The table reports minimum direct gap and effective electron mass for 12 crystals that contain scandium. These values were not measured but calculated, with mBJ in VASP. The calculations were carried out on structures that had already been relaxed with r2SCAN. Unlike the other quantities, the mean atomic mass was not calculated but derived from the formula.

| crystal | minimum direct gap (eV) | mean atomic mass (u) | electron mass (mₑ) |
|---|---|---|---|
| ScZnInO4 (R3m) | 3.349 | 41.31 | 0.40 |
| KScSn2O6 (Amm2) | 3.888 | 41.75 | 0.31 |
| ScTi2AgO6 (I-42m) | 1.949 | 34.46 | 1.75 |
| LuScSi2O7 (C2) | 6.071 | 35.28 | 4.71 |
| Sc2Al3InN6 (Amm2) | 2.727 | 30.81 | 0.56 |
| ScInN2 (C2/m) | 2.326 | 46.95 | 0.56 |
| Sc2GeSnO7 (Cm) | 5.514 | 35.75 | 0.88 |
| MgSc2HfO6 (P-3m1) | 4.762 | 38.87 | 1.11 |
| LaScAl2O6 (P4/mmm) | 2.802 | 33.38 | 1.28 |
| La2ScAlO6 (P-6m2) | 4.574 | 44.58 | 1.22 |
| ScPdP (half-Heusler) | 1.202 | 60.78 | 1.41 |
| LaMgScO4 (I4mm) | 4.115 | 38.88 | 1.05 |

Values of the minimum direct gap range from 1.202 eV for ScPdP to 6.071 eV for LuScSi2O7. When the crystals are compared by minimum direct gap, no consistent pattern in the mean atomic mass emerges. For the remaining crystals the mean minimum direct gap is 2.085 eV, whereas for the 9 crystals that contain oxygen it is 4.114 eV.